## Listing of substitution energy and change in volume per atom for nitrogen-doped crystals that contain sulfur

All values below come from PET-OMat-S calculations in UPET and give the substitution energy and change in volume per atom of 17 nitrogen-doped crystals that contain sulfur.

```
crystal	crystal structure	defect	substitution energy (eV)	change in volume (%)
CdHg5SeS5	P3m1	N-doped, cell of 36 atoms	3.3	-2.1
Nb3S4	P6_3/m	N-doped, cell of 28 atoms	1.3	-2.9
KY2CuS4	Cmcm	N-doped, cell of 32 atoms	3.2	-2.6
NaLuS2	R-3m	N-doped, cell of 28 atoms	2.6	-2.1
Mg2SeS	F-43m	N-doped, cell of 32 atoms	2.8	-2.7
MgZnCd2S2O2	Amm2	N-doped, cell of 32 atoms	3.2	-2.9
PaSO	half-Heusler	N-doped, cell of 24 atoms	-3.4	-0.6
Ti5S8	C2/m	N-doped, cell of 26 atoms	0.7	-2.6
ZnGaPS	R3m	N-doped, cell of 28 atoms	2.0	-3.3
Al2CS	R3m	N-doped, −2% biaxial strain in the (0001) plane, cell of 28 atoms	-2.2	-0.6
Zr3HfSi4S4	I4mm	N-doped, cell of 24 atoms	1.8	-2.1
CoSbS	P2_13	N-doped, cell of 24 atoms	2.7	-2.6
CuAsS	Pnma	N-doped, cell of 24 atoms	1.8	-3.8
RuS2	Pa-3	N-doped, cell of 24 atoms	2.4	-2.4
CsFeS2	Immm	N-doped, cell of 32 atoms	1.0	-3.5
Zn6Se5S	P3m1	N-doped, cell of 48 atoms	2.6	-1.7
Al2S3	Cc	N-doped, cell of 30 atoms	2.3	-1.5
```

In this set, substitution energies do not follow changes in volume per atom in any clear way.

All defects here carry no charge, and their energies assume exchange of atoms with the pure elements.